Calculated elastic constant C11 and elastic constant C44 across crystals with the cubic perovskite structure

For 10 crystals with the cubic perovskite structure, we calculate the elastic constant C11 and elastic constant C44 with LDA, running the calculations in Quantum ESPRESSO, and collect the results in the table below.

```json
[
  {"crystal": "CaTlCl3", "C11 (GPa)": 81.24, "C44 (GPa)": 7},
  {"crystal": "RbAgF3", "C11 (GPa)": 132.59, "C44 (GPa)": 15},
  {"crystal": "NaMoSe3", "C11 (GPa)": 127.22, "C44 (GPa)": 17},
  {"crystal": "LiPbH3", "C11 (GPa)": 64.55, "C44 (GPa)": 36},
  {"crystal": "BaTaO3", "C11 (GPa)": 419.47, "C44 (GPa)": 82},
  {"crystal": "BaNbO3", "C11 (GPa)": 388.65, "C44 (GPa)": 87},
  {"crystal": "TiSnO3", "C11 (GPa)": 350.58, "C44 (GPa)": 94},
  {"crystal": "CaTiO3", "C11 (GPa)": 405.23, "C44 (GPa)": 102},
  {"crystal": "CaGeO3", "C11 (GPa)": 373.54, "C44 (GPa)": 142},
  {"crystal": "CaSiO3", "C11 (GPa)": 412.27, "C44 (GPa)": 223}
]
```

CaSiO3 has the highest elastic constant C44 in the table, 223 GPa, while CaTlCl3 has the lowest, 7 GPa. Crystals with a higher elastic constant C11 mostly have a higher elastic constant C44 as well.

The trend does not hold for BaTaO3 and CaGeO3. The elastic constant C11 of BaTaO3 (419.47 GPa) exceeds that of CaGeO3 (373.54 GPa), while the elastic constant C44 of BaTaO3 (82 GPa) is lower than the 142 GPa of CaGeO3. On average, the elastic constant C44 comes to 122 GPa for the 6 crystals that contain oxygen and to 19 GPa for the rest. With an elastic constant C11 of 405.23 GPa against 412.27 GPa, CaTiO3 and CaSiO3 look alike, yet their elastic constants C44 differ clearly: 102 GPa for CaTiO3, 223 GPa for CaSiO3.